Here we have 8 crystals of two elements. Their band gaps were computed with MGGAC, using VASP 6.6.1. The geometries come from an earlier relaxation with HSE06. The formula alone gives the mean atomic mass, so that column does not depend on the calculations.

| crystal | mean atomic mass (u) | band gap (eV) |
|---|---|---|
| BAs (zinc blende) | 42.9 | 1.8 |
| TiO2 (Pnma) | 26.6 | 3.2 |
| Nb2O5 (C2/m) | 38.0 | 3.0 |
| SiGe (zinc blende) | 50.4 | 1.2 |
| PbS (rock salt) | 119.6 | 0.8 |
| BP (zinc blende) | 20.9 | 1.8 |
| Cu3N (ReO3 type) | 51.2 | 0.3 |
| Cu3As (ReO3 type) | 66.4 | 1.0 |

For most of these crystals, a larger band gap goes along with a lower mean atomic mass. Look at Nb2O5 and BP to see that the rule is not strict: Nb2O5 has a larger band gap (3.0 eV against 1.8 eV), but a higher mean atomic mass (38.0 u against 20.9 u). The band gap runs from 0.3 eV for Cu3N up to 3.2 eV for TiO2.